This table gives computed density and volume per atom for 11 crystals of space group P3m1. The calculations used PBEsol as implemented in GPAW. Unlike the other columns, the mean atomic mass comes from the formula.

\begin{tabular}{lrrr}
\hline
crystal & mean atomic mass (u) & density (g/cm³) & volume per atom (Å³) \\
\hline
InBiTe & 150 & 8.189 & 30.5 \\
HgPb2SeS2 & 126 & 8.518 & 24.6 \\
Zr2HfPb3Se9 & 113 & 6.459 & 29.0 \\
CoNiCuIr & 93 & 12.968 & 12.0 \\
Ge11Sn5 & 87 & 5.473 & 26.4 \\
Hf3TiAl2C2 & 83 & 8.732 & 15.7 \\
Al2In4Sb3P3 & 81 & 4.815 & 27.9 \\
CrFeTeSe & 79 & 7.664 & 17.0 \\
ZrTaNb4N6 & 61 & 9.459 & 10.6 \\
Ti3Nb3Al2C4 & 44 & 5.698 & 12.7 \\
ScAlInN3 & 38 & 5.928 & 10.7 \\
\hline
\end{tabular}

Crystals with a higher mean atomic mass tend to have a larger volume per atom. The trend is not strict. An exception appears for CoNiCuIr and Al2In4Sb3P3. Their mean atomic masses are 93 u and 81 u, so the mean atomic mass of CoNiCuIr is higher. Their volumes per atom are 12.0 Å³ and 27.9 Å³, so the volume per atom of CoNiCuIr is smaller. At 30.5 Å³, InBiTe shows the largest volume per atom of the set. ZrTaNb4N6 shows the smallest, with 10.6 Å³.